### Formation energy and band gap across a set of crystals of space group R3

The table below gives the formation energy and band gap of 13 crystals of space group R3, calculated with PBE in ABINIT. The mean atomic mass in the table is not a calculated result. It follows directly from the chemical formula.

| crystal | formation energy (eV/atom) | band gap (eV) | mean atomic mass (u) |
|---|---|---|---|
| NaTeH6O6F | −1.1878 | 3.44 | 18 |
| Li2MoSnO6 | −1.8678 | 2.11 | 32 |
| ZrMn2SnO6 | −2.0077 | 1.14 | 42 |
| Li2ZrWO6 | −2.5424 | 3.19 | 38 |
| Mg2HfSiO6 | −2.8537 | 4.90 | 35 |
| Hf3Si3N8 | −1.1315 | 2.79 | 52 |
| Mg2ZrSiO6 | −2.8197 | 4.66 | 26 |
| Li2TaNbS6 | −1.0393 | 1.15 | 48 |
| Mg2TiSiO6 | −2.7835 | 3.42 | 22 |
| GaInO3 | −1.5926 | 1.37 | 47 |
| Li2ZrMoO6 | −2.4400 | 2.66 | 30 |
| Li2TiWO6 | −2.4658 | 3.00 | 34 |
| LuAlGa2O6 | −2.4472 | 3.37 | 44 |

Of all the crystals listed, Mg2HfSiO6 has the largest band gap (4.90 eV) and ZrMn2SnO6 the smallest (1.14 eV). Compare band gap and formation energy and you find that the larger the band gap, the lower the formation energy, in most but not all cases. NaTeH6O6F and Li2ZrMoO6 run against this: NaTeH6O6F has the larger band gap (3.44 eV against 2.66 eV), yet its formation energy is higher (−1.1878 eV/atom against −2.4400 eV/atom). Here is a further case. Compare Hf3Si3N8, whose band gap is 2.79 eV, with ZrMn2SnO6, whose band gap is 1.14 eV. Although Hf3Si3N8 has the larger band gap, its formation energy of −1.1315 eV/atom is higher than the −2.0077 eV/atom found for ZrMn2SnO6. Among the crystals that contain magnesium, of which there are 3, the band gap averages 4.33 eV. The rest of the table averages 2.42 eV. Consider Mg2TiSiO6 3.42 eV, Mg2ZrSiO6 4.66 eV, Mg2HfSiO6 4.90 eV. One element is replaced by the next one down its group each time, and each time the band gap goes up.